**Crystals that contain copper: density and mean nearest-neighbour distance**

For 10 crystals that contain copper, the density and mean nearest-neighbour distance were calculated with AM05 using SIESTA, and the results are collected in the table below. The mean atomic mass is not a calculated result but follows directly from the chemical formula.

```
crystal	density (g/cm³)	mean atomic mass (u)	mean nearest-neighbour distance (Å)
In2Cu3Ag3 (Pmm2)	9.619	93.0	2.75
Cu2HgSiTe4 (I-42m)	6.383	108.3	2.61
NbCu (Cmcm)	8.990	78.2	2.55
Cu2ZnSnS4 (I-4)	4.586	54.9	2.32
CoCuSiGe (Pmc2_1)	7.236	55.8	2.31
AlCuS2 (R3m)	3.462	38.7	2.24
NaLu2CuO4 (I-4m2)	8.270	62.6	2.22
SrCuO2 (P4/mmm)	5.810	45.8	2.12
CdCu3O4 (P3m1)	6.200	45.9	1.96
Cu3N (ReO3 type)	6.262	51.2	1.89
```

There is a general tendency for the mean nearest-neighbour distance to be larger where the mean atomic mass is higher, although the pattern is not strict. Cu3N and AlCuS2 illustrate an exception: the mean atomic mass of Cu3N (51.2 u) is higher than that of AlCuS2 (38.7 u), but the mean nearest-neighbour distance of Cu3N (1.89 Å) is smaller than that of AlCuS2 (2.24 Å). The mean nearest-neighbour distance ranges from 1.89 Å for Cu3N up to 2.75 Å for In2Cu3Ag3.